The table that follows gathers 6 crystals with the cubic Laves structure that contain platinum together with their lattice parameter a, elastic constant C44, Poisson's ratio and elastic constant C12. The values are not measured but calculated, with PET-OMAD-S as implemented in UPET 0.3.1.

| crystal | a (Å) | C44 (GPa) | Poisson's ratio | C12 (GPa) |
|---|---|---|---|---|
| Cu2Pt | 6.677 | 78.3 | 0.3584 | 171.29 |
| LiPt2 | 7.343 | 104.3 | 0.2789 | 119.29 |
| CdPt2 | 7.439 | 67.9 | 0.3818 | 165.18 |
| NaPt2 | 7.478 | 88.2 | 0.2713 | 99.33 |
| InPt2 | 7.504 | 60.4 | 0.4000 | 154.19 |
| LaPt2 | 7.777 | 66.5 | 0.3284 | 115.78 |

By and large, Poisson's ratio and elastic constant C44 run against each other in this table. A counterexample: Cu2Pt (Poisson's ratio 0.3584, elastic constant C44 78.3 GPa) and LaPt2 (Poisson's ratio 0.3284, elastic constant C44 66.5 GPa). The Poisson's ratio of Cu2Pt is higher, yet its elastic constant C44 is higher.